# Crystals of three elements compared by band gap and effective electron mass

For 10 crystals of three elements the table gives band gap and effective electron mass. The numbers were calculated with HSE06+D3(BJ), run in the unnamed plane-wave code. Structure relaxation was done first, with r2SCAN+D3(BJ), and the values here build on those structures. The mean atomic mass is not a calculated result. It follows directly from the formula.

| crystal | structure | band gap (eV) | electron mass (mₑ) | mean atomic mass (u) |
|---|---|---|---|---|
| AuC2N3 | Cmcm | 3.2 | 0.27 | 44 |
| CuC2N3 | Cmcm | 3.4 | 0.38 | 22 |
| AgC2N3 | Cmcm | 4.0 | 0.41 | 29 |
| MgH6C2 | P2_1/c | 4.9 | 0.47 | 6 |
| HfSnS4 | P-3m1 | 1.9 | 0.62 | 71 |
| CaH6C2 | P2_1/c | 4.6 | 0.73 | 8 |
| ScSiSe3 | R-3 | 2.0 | 0.74 | 62 |
| ZrHfS4 | P-3m1 | 1.6 | 0.76 | 66 |
| HfTiS4 | P-3m1 | 0.9 | 0.97 | 59 |
| H8SeC13 | P2/c | 3.1 | 2.03 | 11 |

MgH6C2 has the largest band gap in the table, 4.9 eV, while HfTiS4 has the smallest, 0.9 eV. Band gap and mean atomic mass roughly move against each other: where the band gap is larger, the mean atomic mass is mostly lower.

AgC2N3 breaks this: its band gap is larger than that of H8SeC13, 4.0 eV against 3.1 eV, yet its mean atomic mass is higher, 29 u against 11 u. For the 6 crystals that contain carbon, the mean band gap comes to 3.9 eV. The others average 1.6 eV. Moving down the group, the band gap changes direction along the way: CuC2N3 3.4 eV, AgC2N3 4.0 eV, AuC2N3 3.2 eV.